Results for crystals that contain gold: volume per atom and density

Listed here are the volume per atom and density of 14 crystals that contain gold, as obtained from PBE calculations run in VASP 6.6.1. The mean atomic mass in the table is not a result of the calculations. It follows directly from the formula.

| crystal | structure | volume per atom (Å³) | mean atomic mass (u) | density (g/cm³) |
|---|---|---|---|---|
| Al5AuS8 | F-43m | 18.7 | 42 | 3.7 |
| CsKAgAuCl6 | F-43m | 27.6 | 69 | 4.2 |
| Cs2YAuI6 | P4/mmm | 48.0 | 131 | 4.5 |
| Rb2InAuBr6 | Fm-3m | 34.2 | 96 | 4.7 |
| Cu2AuAsSeS3 | Cm | 20.9 | 72 | 5.7 |
| CsKNa2Au4 | Pmmm | 28.9 | 126 | 7.2 |
| Mn2In8CuAu | P422 | 21.4 | 107 | 8.3 |
| GaAuSe2 | C2/m | 20.8 | 106 | 8.5 |
| InAuO2 | P6_3/mmc | 15.4 | 86 | 9.3 |
| InAu2Sb2 | I4/mmm | 26.7 | 150 | 9.4 |
| AlGa3Au4O8 | P-3m1 | 12.3 | 72 | 9.7 |
| YCu4Au | F-43m | 15.2 | 90 | 9.8 |
| Zn3Au | R-3m | 15.9 | 98 | 10.2 |
| Fe2Ni3Au3 | P-4m2 | 14.0 | 110 | 13.1 |

If one sorts the crystals by density, the volume per atom mostly moves the other way: a higher density tends to come with a smaller volume per atom. Compare CsKNa2Au4 with Al5AuS8. The density of CsKNa2Au4 is higher (7.2 g/cm³ against 3.7 g/cm³), while its volume per atom is larger (28.9 Å³ against 18.7 Å³), contrary to the tendency. Why is CsKNa2Au4 denser than Al5AuS8 when its volume per atom is larger? Density is the mean atomic mass divided by the volume per atom, and the mean atomic mass of CsKNa2Au4 is 126 u, compared with 42 u for Al5AuS8. The heavier atoms more than make up for the larger volume. It should be remembered that not all of these crystals need be makeable. The calculations do not decide this, and some exist only on paper.